We report here the density of states near the Fermi level, maximum atomic spin moment and work function of 8 films that contain cobalt, as calculated at the PBE level in CP2K 2026.2. All calculations were carried out on structures relaxed beforehand with PBEsol.

```
crystal,crystal structure,film,DOS within 0.2 eV of the Fermi level (states/eV per atom),max. spin moment of an atom (μB),work function (eV)
Ti4Co5Si6(110),–,"9 Å, Ti at the surface",0.6,0.0,4.305
CoRuSi2(100),P2_1,13.7 Å,0.5,0.6,4.509
AlCoRu(100),I4mm,7.1 Å,0.9,1.5,4.218
Co2Pd(110),–,"7 Å, Pd at the surface",1.1,2.0,4.292
CoNiCu(11-20),P3m1,6.2 Å,1.0,2.0,4.471
Al2Fe3Co5(110),–,"10 Å, Al at the surface",0.5,2.7,4.767
FeCo(010),–,"8 Å, Fe at the surface",0.9,2.9,4.766
MnFeCo(010),–,"8 Å, Mn at the surface",1.1,3.3,3.862
```

Crystals with a larger work function generally have a lower density of states near the Fermi level. The comparison of CoNiCu(11-20) with AlCoRu(100) runs counter to this trend. Although CoNiCu(11-20) has the larger work function of the two (4.471 eV against 4.218 eV), its density of states near the Fermi level is higher (1.0 states/eV per atom against 0.9 states/eV per atom). At 4.767 eV, the work function of Al2Fe3Co5(110) is the largest in the set. The smallest value, 3.862 eV, belongs to MnFeCo(010).